Calculated onset of strong absorption, density and extinction coefficient at 193 nm of crystals of space group P-43m

Calculated values of onset of strong absorption, density and extinction coefficient at 193 nm are given below for 8 crystals of space group P-43m. All were obtained with HSE06 using VASP.

| crystal | onset of absorption above 10 per μm (eV) | density (g/cm³) | extinction coefficient at 193 nm |
|---|---|---|---|
| ScB3N4 | 4.9 | 3.58 | 0.598 |
| CaHF | 5.1 | 2.45 | 0.483 |
| Ca4H3F5 | 6.8 | 2.63 | 0.000 |
| ScGa3N4 | 4.5 | 5.31 | 1.056 |
| Sc3GaN4 | 4.4 | 3.95 | 1.471 |
| Mg3ZnSe4 | 4.3 | 3.70 | 1.601 |
| Mg3ZnS4 | 5.1 | 2.52 | 0.851 |
| Ca4H7F | 5.1 | 1.93 | 1.067 |

Where the density is higher, the onset of strong absorption is, as a rule, lower. This tendency is not followed by Ca4H3F5 and CaHF. Although Ca4H3F5 has the higher density (2.63 g/cm³ against 2.45 g/cm³), its onset of strong absorption is higher (6.8 eV against 5.1 eV).

Of all entries, the density is highest for ScGa3N4 (5.31 g/cm³) and lowest for Ca4H7F (1.93 g/cm³). A mean density of 4.28 g/cm³ is found for the 3 crystals that contain scandium, compared with 2.65 g/cm³ for the remainder.